**Crystals that contain mercury: calculated mean nearest-neighbour distance, density and formation energy**

This table gives mean nearest-neighbour distance, density and formation energy for 18 crystals that contain mercury. The values are not measured. They were calculated with PET-OMAD-S, using UPET.

```
crystal,structure,mean nearest-neighbour distance (Å),density (g/cm³),formation energy (eV/atom)
Ag4HgRh2Si,R3m,2.5737,11.501,-0.003
HgPd3,P6_3/mmc,2.7802,13.755,-0.163
ZnCd2Hg3Te6,P3m1,2.7699,6.868,-0.250
HgPb3Se4,R3m,2.7942,6.726,-0.274
MgHg4Te4Se,R3m,2.7611,7.084,-0.274
ZnHg2PbSe4,R3m,2.6127,7.077,-0.309
Zn2CdHgTe4,R3m,2.6943,6.355,-0.311
ZnHgTeS,Pmm2,2.4870,6.696,-0.332
Zn3CdHgTe5,Cc,2.6677,6.265,-0.338
Mg2CdHg2Te5,C222_1,2.7982,5.860,-0.450
Mg2CdHg2Te5,C222,2.7983,5.860,-0.450
ZnHgS2,R3m,2.3735,6.201,-0.475
Cd2HgS3,P3m1,2.5271,5.792,-0.483
Zn2CdHgSe4,P3m1,2.5120,6.224,-0.499
In2HgS4,spinel,2.5607,5.768,-0.514
Ca3Hg2,P4/mbm,3.1972,5.954,-0.519
Cd3HgS4,P3m1,2.5265,5.554,-0.523
Zn2Cd2HgSe3S2,Cm,2.4537,5.853,-0.560
```

Crystals with a higher formation energy mostly have a higher density as well. This is a tendency, not a strict rule. Compare Mg2CdHg2Te5 (C222_1) and Zn2CdHgSe4. Mg2CdHg2Te5 (C222_1) has the higher formation energy, -0.450 eV/atom against -0.499 eV/atom. Its density, however, is lower: 5.860 g/cm³ against 6.224 g/cm³. Ag4HgRh2Si has the highest formation energy, -0.003 eV/atom. Zn2Cd2HgSe3S2 has the lowest, -0.560 eV/atom. Averaged over the 6 crystals that contain sulfur, the formation energy is -0.481 eV/atom. Averaged over the rest, it is -0.320 eV/atom.